The 12 crystals of space group C2/m considered here were each calculated with PET-MAD-S 1.6+D3(BJ), using UPET, and their maximum zone-centre phonon frequency without LO shift, Poisson's ratio and formation energy are collected in the table.

```
crystal       max. phonon at Γ, no LO shift (cm⁻¹)  Poisson's ratio  formation energy (eV/atom)
Bi2Sb2Te3Se3                                   183           0.2683                     -0.2932
NaIn2AgS4                                      297           0.3473                     -0.8743
Bi6Te3Se4S2                                    223           0.2752                     -0.3664
Bi2Sb4Te3Se6                                   199           0.2790                     -0.2606
Sn2Se3S                                        303           0.2696                     -0.4723
LiBiCl4                                        269           0.2534                     -1.4947
AgBiCl4                                        245           0.3012                     -0.9989
Ga2Se5                                         310           0.2205                     -0.4746
Bi2Sb2Te5Se                                    168           0.2640                     -0.2475
Sc5InN6                                        664           0.1966                     -1.9240
Hf4TiSe10                                      271           0.2188                     -1.4946
MoTeSe                                         319           0.2001                     -0.5186
```

With a formation energy of -0.2475 eV/atom, Bi2Sb2Te5Se stands at the top of the set. Sc5InN6 stands at the bottom, with -1.9240 eV/atom. The data suggest an inverse tendency: where the formation energy is higher, the maximum zone-centre phonon frequency without LO shift is usually lower. Sn2Se3S and AgBiCl4 go against this tendency. Sn2Se3S has the higher formation energy of the two (-0.4723 eV/atom against -0.9989 eV/atom). Yet its maximum zone-centre phonon frequency without LO shift is higher: 303 cm⁻¹ against 245 cm⁻¹. Taking separately the 8 crystals that contain selenium, one finds a mean formation energy of -0.5160 eV/atom for them and of -1.3230 eV/atom for the rest.